# Density, mean nearest-neighbour distance and band gap across crystals that contain sodium

The table lists density, mean nearest-neighbour distance and band gap for 12 crystals that contain sodium, calculated at the PBEsol level with VASP.

```
crystal     structure  density (g/cm³)  mean nearest-neighbour distance (Å)  band gap (eV)
NaYPd10        P6/mmm              9.5                                 2.69          0.000
NaLiFe2As2       P4mm              5.0                                 2.48          0.000
K3NaAg8S6          Cm              5.1                                 2.62          0.000
Na2LiCuSe2      P-6m2              3.9                                 2.63          0.291
NaSbTeSe         P3m1              4.3                                 2.82          0.326
Na2Zn2SeC        P4mm              4.2                                 2.45          0.518
NaBiS2           Cmmm              5.3                                 2.80          0.971
K2Na2Br2O      I4/mmm              2.6                                 2.49          1.137
KNaNb2O6           R3              4.5                                 2.05          2.186
NaLaSi2O6      P4/mmm              5.5                                 1.94          3.211
NaAsF4         Pmn2_1              4.0                                 2.07          3.847
NaYSi2O6       P4/mmm              4.8                                 1.91          4.006
```

NaYPd10 has the highest density (9.5 g/cm³), K2Na2Br2O the lowest (2.6 g/cm³). Here the density does not follow the band gap in any evident way.